I've put the formation energy, effective electron mass and band gap of 12 crystals of space group C2 into the table below. The figures come from LDA calculations run in SIESTA.

```
crystal,formation energy (eV/atom),electron mass (mₑ),band gap (eV)
YInGe2O7,-2.3960,0.34,2.820
HfSi2Ge3N8,-1.0053,0.41,1.856
CdGe2SnO7,-1.7677,0.24,1.753
Hf3Ge3N8,-1.1823,0.55,1.544
SiGe3Sn2N8,-0.4781,0.21,1.484
Al2Cu2TeS3,-0.7707,0.27,1.354
Al3In2As5,-0.3911,0.07,1.070
Ga2Au2TeS3,-0.3399,0.20,0.886
Al2GaIn2As5,-0.3542,0.05,0.755
LiScBi2O7,-1.7667,0.42,0.662
MgZnSi2Sb2As2,-0.0413,0.07,0.439
NaIn2CuTe2Se2,-0.4245,0.06,0.350
```

- If you compare two crystals, the one with the higher formation energy usually has the smaller effective electron mass.
- HfSi2Ge3N8 has a higher formation energy than CdGe2SnO7 (-1.0053 eV/atom against -1.7677 eV/atom), but its effective electron mass, 0.41 mₑ, is larger than that of CdGe2SnO7, 0.24 mₑ.
- The effective electron mass ranges from 0.05 mₑ for Al2GaIn2As5 up to 0.55 mₑ for Hf3Ge3N8.
- Split the table into the 3 crystals that contain arsenic and the rest, and the mean effective electron mass is 0.06 mₑ in the first group and 0.30 mₑ in the second.